**Change in volume per atom and distance to the site's neighbours of point defects in crystals that contain platinum: calculated values**

For 9 point defects in crystals that contain platinum, the change in volume per atom and distance to the site's neighbours given here were obtained from calculations with PET-OMat-S, performed in UPET 0.3.1.

```
crystal      crystal structure                                             defect  change in volume (%)  mean distance to neighbours (Å)
Fe2Co2Ni3Pt               P4mm                         Zn-doped, cell of 32 atoms                   0.8                            2.583
Pd3PtSi2Ge2                 Pm                                             25% Sn                   2.8                            2.772
GaPt5P                  P4/mmm                         Pb-doped, cell of 28 atoms                   2.3                            2.909
V3Pt                     Pm-3n                         Cu-doped, cell of 32 atoms                  −0.8                            2.652
ScPt3               Cu3Au type                         Zr-doped, cell of 32 atoms                   0.4                            2.836
PtSb2                     Pa-3                                           6.25% Pb                   0.8                            2.819
FeNiPt2                 P4/mmm                                           12.5% Co                   0.2                            2.660
Nb3Pt                    Pm-3n                         Zr-doped, cell of 32 atoms                   0.6                            3.047
TiPt3                     Cmmm  12.5% Zr, −0.5% biaxial strain in the (110) plane                   0.7                            2.814
```

Of all the entries, Pd3PtSi2Ge2 with 25% Sn shows the largest change in volume per atom (2.8 %), while Cu-doped V3Pt shows the smallest change in volume per atom (−0.8 %). Within this table, the change in volume per atom and the distance to the site's neighbours show no clear relation to each other.